For 15 single layers we calculated the band gap and ionisation energy with LDA, using SIESTA 5.4.2, and collected the results in the table below.

| crystal | band gap (eV) | ionisation energy (eV) |
|---|---|---|
| SnO | 3.0 | 5.46 |
| MnReS4 | 1.0 | 5.88 |
| Bi2S3 | 1.0 | 6.52 |
| GeSnSe4 | 0.2 | 5.92 |
| KI | 4.5 | 5.79 |
| BiSbI6 | 2.3 | 6.33 |
| SnBr2 | 2.2 | 6.52 |
| Bi2TeSe2 | 1.1 | 6.12 |
| ZrIN | 1.2 | 5.85 |
| Ge2SeS | 1.1 | 4.62 |
| Ga6Se5S | 2.3 | 5.97 |
| VReS4 | 1.4 | 5.86 |
| ScGaS3 | 1.0 | 6.84 |
| As2Te3 | 0.7 | 4.90 |
| Sn4Se5S3 | 0.7 | 6.30 |

In this table the ionisation energy and the band gap show no clear relation.